In this exercise we work with 9 crystals that contain oxygen, whose band gaps were computed at the HSE06 level in the unnamed plane-wave code. These values were computed on structures relaxed beforehand with r2SCAN. Unlike the other columns, the mean atomic mass comes from the chemical formula, not from the calculations.

```
crystal	mean atomic mass (u)	band gap (eV)
Ba6Ni5O15 (R32)	52	2.5
HfO2 (Pa-3)	70	5.5
Y2InCu3O6 (C2/m)	48	3.2
WTeO6 (R-3)	51	3.4
Sc3GaO (Pm-3m)	44	0.0
Nb2O5 (I4/mmm)	38	2.4
ZrHf2TiO8 (R3m)	52	3.5
AgNbO3 (Fd-3m)	50	2.4
Sc6O (P-31m)	41	0.0
```

Next, set mean atomic mass against band gap. On the whole, the crystals with a higher mean atomic mass are those with a larger band gap. Compare Sc3GaO with Nb2O5. With 44 u against 38 u, Sc3GaO has the higher mean atomic mass, and still its band gap is smaller: 0.0 eV against 2.4 eV.